## Computed density of states near the Fermi level and work function across films with (10-10) faces

The table lists the density of states near the Fermi level and work function of 10 films with (10-10) faces. All values were calculated with LDA in SIESTA. Structures come from an earlier relaxation with PBE.

```
crystal	crystal structure	film	DOS within 0.2 eV of the Fermi level (states/eV per atom)	work function (eV)
FeTe(10-10)	NiAs type	10.7 Å	1.24	4.8
ZrTiN2(10-10)	R-3m	4.5 Å	0.50	3.7
FeNi(10-10)	R-3m	5.8 Å	1.20	4.6
BaCu(10-10)	P6_3/mmc	11.7 Å	0.65	1.8
NiCu2Ag(10-10)	P-3m1	9.2 Å	0.65	5.0
NbN(10-10)	NiAs type	10.3 Å	0.54	3.3
MnTe(10-10)	NiAs type	11.0 Å	0.74	4.9
SrCu4As2(10-10)	R-3m	4.9 Å	0.58	4.0
NbC(10-10)	P6_3/mmc	6.4 Å	0.61	4.0
PdTe2(10-10)	CdI2 type	7.1 Å	0.26	5.0
```

The density of states near the Fermi level and the work function show no clear relation in this table. Among the 3 crystals that contain tellurium, the mean work function is 4.9 eV. Among the others it is 3.8 eV.